**Table of density of states near the Fermi level and work function for films with (110) faces**

For 11 films with (110) faces, the density of states near the Fermi level and work function were calculated with WC using GPAW, and the results are collected below. The structures had been relaxed with r2SCAN before these calculations.

| crystal | crystal structure | film | DOS within 0.2 eV of the Fermi level (states/eV per atom) | work function (eV) |
|---|---|---|---|---|
| MoAs2(110) | C2/m | 12.1 Å | 0.6 | 4.80 |
| Ti2AlCu(110) | Pmmm | 4.6 Å | 1.4 | 4.58 |
| MnRhSb(110) | half-Heusler | 4.2 Å | 0.7 | 4.33 |
| YAg(110) | CsCl type | 15.2 Å | 0.8 | 3.37 |
| FeSi2(110) | fluorite | 5.7 Å | 0.7 | 4.83 |
| ScAl2GaP4(110) | P4/mmm | 10.3 Å | 0.3 | 4.67 |
| Li2GaAu(110) | F-43m | 6.5 Å | 0.4 | 3.69 |
| TiFe(110) | CsCl type | 8.2 Å | 1.0 | 4.58 |
| Mo(110) | bcc | 11.1 Å | 0.8 | 4.59 |
| Ag5Au4(110) | I4/mmm | 18.3 Å | 0.3 | 4.76 |
| LiPd2Ge(110) | Heusler | 10.6 Å | 0.4 | 4.20 |

YAg(110) sits at the bottom of the work function range with 3.37 eV, and FeSi2(110) at the top with 4.83 eV. The values of work function scatter without a clear dependence on density of states near the Fermi level.